### Density of states near the Fermi level and maximum shift of a host atom for a set of point defects in crystals that contain tungsten

The density of states near the Fermi level and maximum shift of a host atom given here for 10 point defects in crystals that contain tungsten are calculated values, obtained with PBEsol in the unnamed plane-wave code.

```
crystal,crystal structure,defect,DOS within 0.4 eV of the Fermi level (states/eV per atom),max. shift of a host atom (Å)
WB4,Immm,"B vacancy, cell of 39 atoms",0.2,0.20
WSiGe,Cm,"W vacancy (next to 8 Ge and 2 Si), cell of 35 atoms",0.2,0.11
Zr3WMo2N6,R3,"Mo-on-Zr antisite (site 2 of 3), cell of 36 atoms",0.3,0.06
NbW2Mo2C5,P3m1,"C vacancy (next to 6 Mo), cell of 39 atoms",0.3,0.03
TiIr2WO8,Immm,"O vacancy (next to 2 Ir and 1 W), cell of 23 atoms",0.3,0.11
W,bcc,"H interstitial, cell of 33 atoms",0.5,0.06
TiWO4,Pnc2,"Ti-on-W antisite, cell of 24 atoms",0.5,0.19
Ti3Al8W,Amm2,"Al-on-Ti antisite (site 3 of 3), cell of 36 atoms",0.5,0.09
Ta3W2,Fmmm,"Ta-on-W antisite, cell of 35 atoms",0.9,0.03
Co3W,P6_3/mmc,"N interstitial, cell of 25 atoms",0.9,0.19
```

No consistent connection is found here between density of states near the Fermi level and maximum shift of a host atom.